## Calculated mean nearest-neighbour distance and density of crystals that contain magnesium

This section reports mean nearest-neighbour distance and density of 12 crystals that contain magnesium, computed with SevenNet-l3i5 in SevenNet. Unlike the other columns, the mean atomic mass is obtained from the formula and not computed.

```
crystal              mean atomic mass (u)  mean nearest-neighbour distance (Å)  density (g/cm³)
KMgAs (P4/nmm)                      46.11                                 2.99              2.8
Mg3BeO4 (P3m1)                      18.24                                 1.86              2.8
Mg2AgSn2 (I4_1/amd)                 78.78                                 2.84              5.5
Ca6MgAu (C2/m)                      57.72                                 3.18              2.8
BaMgC2O6 (R-3m)                     28.17                                 1.54              3.7
Mg3TeC (Pm-3m)                      42.51                                 2.43              3.9
MgSeO4 (Cmcm)                       27.88                                 1.73              3.6
LiMgInNi (F-43m)                    51.19                                 2.75              5.3
Mg2TiO4 (I-42d)                     22.92                                 1.88              2.9
Mg4Ta2O9 (P-3c1)                    40.21                                 1.98              6.0
MgInNi2 (I4/mmm)                    64.13                                 2.67              7.2
CaNdMg4 (F-43m)                     46.92                                 3.26              2.8
```

At the upper end of the mean nearest-neighbour distance range is CaNdMg4 with 3.26 Å. At the lower end is BaMgC2O6 with 1.54 Å. The mean atomic mass and the mean nearest-neighbour distance broadly rise together: a higher mean atomic mass usually comes with a larger mean nearest-neighbour distance. Mg2AgSn2 and CaNdMg4 do not follow this tendency. Mg2AgSn2 has the higher mean atomic mass (78.78 u against 46.92 u), but its mean nearest-neighbour distance (2.84 Å) is smaller than that of CaNdMg4 (3.26 Å).